Below you will find 9 crystals that contain antimony. Their effective electron mass and band gap were calculated with PBE, and CP2K 2026.2 was the program used. One detail to keep in mind is that the crystal structures were relaxed with PBEsol before these calculations were made. Strictly speaking, the mean atomic mass is not a result of these calculations but a value that follows from the formula.

```json
[
  {"crystal": "LaSbO4", "structure": "Pbcn", "electron mass (mₑ)": 0.553, "mean atomic mass (u)": 54, "band gap (eV)": 3.091},
  {"crystal": "SrSb2O6", "structure": "P-31m", "electron mass (mₑ)": 0.407, "mean atomic mass (u)": 47, "band gap (eV)": 3.006},
  {"crystal": "KNaSb2O6", "structure": "R3", "electron mass (mₑ)": 0.417, "mean atomic mass (u)": 40, "band gap (eV)": 2.774},
  {"crystal": "NbGe2SbO6", "structure": "Amm2", "electron mass (mₑ)": 0.450, "mean atomic mass (u)": 46, "band gap (eV)": 1.687},
  {"crystal": "NbSn2SbO6", "structure": "Amm2", "electron mass (mₑ)": 0.396, "mean atomic mass (u)": 55, "band gap (eV)": 1.212},
  {"crystal": "TaBiSb2O10", "structure": "Amm2", "electron mass (mₑ)": 0.486, "mean atomic mass (u)": 57, "band gap (eV)": 0.919},
  {"crystal": "B3Sb2As", "structure": "Imm2", "electron mass (mₑ)": 0.295, "mean atomic mass (u)": 58, "band gap (eV)": 0.735},
  {"crystal": "Al5SbAsP3", "structure": "Pm", "electron mass (mₑ)": 0.293, "mean atomic mass (u)": 42, "band gap (eV)": 0.674},
  {"crystal": "Al2In3SbP4", "structure": "Cm", "electron mass (mₑ)": 0.093, "mean atomic mass (u)": 64, "band gap (eV)": 0.390}
]
```

The largest effective electron mass belongs to LaSbO4, at 0.553 mₑ. At the other end sits Al2In3SbP4, whose effective electron mass of 0.093 mₑ is the smallest in the table. As a general pattern, the effective electron mass tends to be larger where the band gap is larger. Some crystals may not follow it. Exceptions do occur, such as SrSb2O6 compared with TaBiSb2O10. With 3.006 eV against 0.919 eV, SrSb2O6 has the larger band gap, but its effective electron mass (0.407 mₑ) is smaller than that of TaBiSb2O10 (0.486 mₑ).